Let's start with the table. It has 6 point defects in crystals that contain palladium, and the density of states near the Fermi level, maximum atomic spin moment and outward shift of the neighbours for each come from calculations with PBEsol in Quantum ESPRESSO 7.5.

```
crystal   crystal structure                               defect  DOS within 0.4 eV of the Fermi level (states/eV per atom)  max. spin moment of an atom (μB)  mean outward shift of neighbours (Å)
Pd3Ru              P6_3/mmc  Pd-on-Ru antisite, cell of 24 atoms                                                       1.51                             1.086                                  0.02
CoNi3Pd4               R-3m  Pd-on-Co antisite, cell of 32 atoms                                                       1.37                             2.068                                  0.05
FePd3            Cu3Au type  Pd-on-Fe antisite, cell of 32 atoms                                                       0.97                             3.334                                  0.04
FeNi2Pd              P4/mmm  Ni-on-Fe antisite, cell of 32 atoms                                                       0.93                             3.051                                  0.00
Fe2PdPt              I4/mmm         Pd vacancy, cell of 31 atoms                                                       0.76                             2.987                                 -0.04
MnPd                 P4/mmm         Mn vacancy, cell of 31 atoms                                                       0.57                             3.749                                 -0.02
```

For outward shift of the neighbours, the two ends are the Pd-on-Co antisite in CoNi3Pd4 at 0.05 Å and the Pd vacancy in Fe2PdPt at -0.04 Å. If you sort by density of states near the Fermi level, you'll see that the outward shift of the neighbours mostly goes up along with it, so a higher density of states near the Fermi level tends to come with a larger outward shift of the neighbours. If you compare the Pd-on-Ru antisite in Pd3Ru with the Pd-on-Co antisite in CoNi3Pd4, it goes against the trend. The Pd-on-Ru antisite in Pd3Ru has the higher density of states near the Fermi level (1.51 states/eV per atom against 1.37 states/eV per atom), and still its outward shift of the neighbours (0.02 Å) is smaller than that of the Pd-on-Co antisite in CoNi3Pd4 (0.05 Å).